We collect here the surface energy and maximum atomic spin moment of 8 films with (001) faces. Each value was computed with PBE using Quantum ESPRESSO.

| crystal | crystal structure | film | surface energy (J/m²) | max. spin moment of an atom (μB) |
|---|---|---|---|---|
| CoRu(001) | P2/m | 6.4 Å | 2.271 | 1.5 |
| MnTe2(001) | Pa-3 | 9.6 Å | 0.320 | 3.6 |
| MnO(001) | rock salt | 6.7 Å | 0.527 | 4.1 |
| Fe4Ni(001) | I4/mmm | 14.2 Å | 2.466 | 2.9 |
| LaMnSi2(001) | Cmcm | 4.0 Å | 1.340 | 3.1 |
| Co(001) | fcc | 14.1 Å | 2.540 | 1.9 |
| TiFe2O5(001) | Cmcm | 10.1 Å | 0.669 | 3.6 |
| Li2CrO3(001) | C2/c | 7.0 Å | 1.197 | 1.5 |

A mean maximum atomic spin moment of 3.6 μB is found for the 3 crystals that contain manganese. The other crystals give a mean of 2.3 μB. The data show a tendency for the surface energy and the maximum atomic spin moment to move in opposite directions. A crystal with a higher surface energy mostly has a smaller maximum atomic spin moment. One exception concerns Fe4Ni(001) and Li2CrO3(001). Of the two, Fe4Ni(001) has the higher surface energy, at 2.466 J/m² compared with 1.197 J/m². Its maximum atomic spin moment of 2.9 μB is nevertheless larger than the 1.5 μB found for Li2CrO3(001).